This table brings together the maximum atomic spin moments of 8 crystals of space group I4/mcm. The numbers come from calculations with PBE in VASP. One column, the mean atomic mass, is simply worked out from the formula rather than calculated.

| crystal | max. spin moment of an atom (μB) | mean atomic mass (u) |
|---|---|---|
| Cr5B2P | 0.0 | 39.1 |
| Nb4CrSi3 | 0.0 | 63.5 |
| Ti4CoSb2 | 0.0 | 70.6 |
| Hf4FeSb2 | 0.4 | 144.8 |
| LuCo9Si4 | 0.9 | 58.4 |
| FeSn2 | 1.9 | 97.8 |
| MnCo4PC2 | 2.1 | 43.2 |
| MnCdO3 | 2.6 | 43.1 |

The maximum atomic spin moment does not follow the mean atomic mass in any obvious way here.